## Table of mean nearest-neighbour distance and elastic constant C33 for crystals of space group R3m that contain sulfur

Listed in this table are 12 crystals of space group R3m that contain sulfur, together with their mean nearest-neighbour distance and elastic constant C33. All values were calculated with PET-OMat-S using UPET.

| crystal | mean nearest-neighbour distance (Å) | C33 (GPa) |
|---|---|---|
| TiSn3Se4S4 | 2.5734 | 73 |
| ZnCd3Se3S | 2.5116 | 83 |
| CuGeTeS | 2.6207 | 96 |
| Zn5SeS4 | 2.3690 | 129 |
| Cd2TeS | 2.6469 | 71 |
| CdZnS2 | 2.4111 | 112 |
| Zn5Te2S3 | 2.4178 | 107 |
| BeCdSeS | 2.3092 | 145 |
| ZnCuTeS | 2.3746 | 94 |
| Cd8TeSe4S3 | 2.6312 | 74 |
| ZrSeS | 2.6180 | 78 |
| Co3Sn2SeS | 2.3297 | 183 |

The mean nearest-neighbour distance ranges from 2.3092 Å for BeCdSeS to 2.6469 Å for Cd2TeS. A tendency is apparent: the mean nearest-neighbour distance is mostly smaller in those crystals where the elastic constant C33 is higher. An exception is found in CuGeTeS and TiSn3Se4S4. The elastic constant C33 of CuGeTeS is higher (96 GPa against 73 GPa), but its mean nearest-neighbour distance, at 2.6207 Å, is larger than that of TiSn3Se4S4, at 2.5734 Å.

Some of these crystals exist only on paper, and calculations of this type do not indicate whether all of them can be produced.